A survey of band gap on the k-point mesh and volume per atom in crystals that contain calcium

The table below lists the calculated band gap on the k-point mesh and volume per atom of 14 crystals that contain calcium, obtained with PBE+U in VASP 6.6.1. Zero stands for any gap under 0.1 eV.

<table>
<tr><th>crystal</th><th>structure</th><th>gap on the k-point mesh (eV)</th><th>volume per atom (Å³)</th></tr>
<tr><td>Ca3MnNiO6</td><td>R-3c</td><td>2.44</td><td>11.8</td></tr>
<tr><td>Ca2CoSbO6</td><td>I4/mmm</td><td>1.25</td><td>12.2</td></tr>
<tr><td>Ca7NiIr2O12</td><td>R32</td><td>0.00</td><td>12.7</td></tr>
<tr><td>Ca2NiB6O12</td><td>R-3</td><td>4.68</td><td>10.4</td></tr>
<tr><td>NaCaMnF6</td><td>C2/c</td><td>1.73</td><td>14.2</td></tr>
<tr><td>CaMn4Cu3O12</td><td>Im-3</td><td>0.00</td><td>10.1</td></tr>
<tr><td>CaCo2Si2O8</td><td>P1</td><td>1.33</td><td>14.4</td></tr>
<tr><td>Sr2CaCo2O5</td><td>C2/c</td><td>1.66</td><td>14.1</td></tr>
<tr><td>CaNiB3O7</td><td>Cmme</td><td>0.00</td><td>8.9</td></tr>
<tr><td>Ca3Cr2O7</td><td>Cmc2_1</td><td>1.30</td><td>11.7</td></tr>
<tr><td>CaCo3Ge4O12</td><td>C2</td><td>1.85</td><td>12.1</td></tr>
<tr><td>Ca3Co2O5</td><td>P1</td><td>2.66</td><td>12.4</td></tr>
<tr><td>Sr2CaNi3O6</td><td>Fmmm</td><td>1.93</td><td>14.1</td></tr>
<tr><td>CaEuHg</td><td>Pnma</td><td>0.00</td><td>34.4</td></tr>
</table>

The volume per atom does not follow the band gap on the k-point mesh in any clear way across this set.